### Calculated values of electron affinity, ionisation energy and minimum direct gap for films that contain tellurium

Here we gather the calculated electron affinity, ionisation energy and minimum direct gap of 13 films that contain tellurium. Every value was obtained with LDA using GPAW. Before these calculations, the crystal structures had been relaxed with a different method, namely r2SCAN.

```
crystal,crystal structure,film,electron affinity (eV),ionisation energy (eV),minimum direct gap (eV)
Ga2Te5(100),I4/m,11.8 Å,4.680,5.6,1.1
SrCaTe2(110),P4/mmm,16.2 Å,3.067,4.7,1.7
MgPbTeSe(11-20),R3m,4.3 Å,3.583,5.4,2.1
MgZnTe2(11-20),P3m1,8.8 Å,3.691,5.8,2.1
MgZn2Te3(11-20),P3m1,6.5 Å,3.794,5.6,1.9
Cd2HgTeS2(11-20),P3m1,8.6 Å,4.706,5.8,1.1
Cd2TeSe(100),P4/nmm,8.3 Å,4.141,5.0,0.9
Pb2TeSe(110),P4mm,9.5 Å,4.337,4.9,0.6
Zn3TeSeS(100),Imm2,6.1 Å,4.058,5.5,1.5
InTlTe2(101),I4/mcm,10.9 Å,4.321,5.1,1.1
HgTe(110),zinc blende,13.8 Å,4.780,5.1,0.3
BaTeO3(001),P2_1/m,13.5 Å,2.689,5.4,2.8
Ag4TeSe(010),Pc,8.7 Å,4.578,5.1,0.5
```

Of all the crystals in the table, BaTeO3(001) has the largest minimum direct gap, at 2.8 eV, whereas HgTe(110) has the smallest minimum direct gap, at 0.3 eV. On the whole, the minimum direct gap and the electron affinity move in opposite directions: where the minimum direct gap is larger, the electron affinity is mostly smaller, with some exceptions. Compare Cd2HgTeS2(11-20) with Pb2TeSe(110): Cd2HgTeS2(11-20) has the larger minimum direct gap, 1.1 eV against 0.6 eV, while its electron affinity of 4.706 eV is larger than the 4.337 eV of Pb2TeSe(110). A mean minimum direct gap of 2.0 eV is found for the 3 crystals that contain magnesium, against 1.2 eV for all the rest.